VASP calculations at the r2SCAN level were carried out for 10 crystals of space group I4/mmm that contain oxygen, and the resulting densities of states near the Fermi level are tabulated below. Prior to these calculations, all structures were relaxed using PBEsol. Unlike the other values, the mean atomic mass follows from the chemical formula.

```
crystal	DOS within 0.2 eV of the Fermi level (states/eV per atom)	mean atomic mass (u)
Hf2TiC2O	0.313	74.1
Sr2PtS2O2	0.446	66.6
Sr2IrO4	0.501	61.6
CsO2	2.135	55.0
TiSn2N2O	0.319	54.9
Sr2RhO4	0.298	48.9
Sr2MoO4	0.330	47.9
P2TeO2	0.212	44.3
Al2SeO2	0.131	33.0
ZnAl2O4	0.082	26.2
```

The density of states near the Fermi level ranges from 0.082 states/eV per atom for ZnAl2O4 to 2.135 states/eV per atom for CsO2. Crystals with a higher density of states near the Fermi level tend to have a higher mean atomic mass as well. This tendency is not followed by CsO2 and Hf2TiC2O. Although CsO2 has the higher density of states near the Fermi level (2.135 states/eV per atom against 0.313 states/eV per atom), its mean atomic mass is lower (55.0 u against 74.1 u).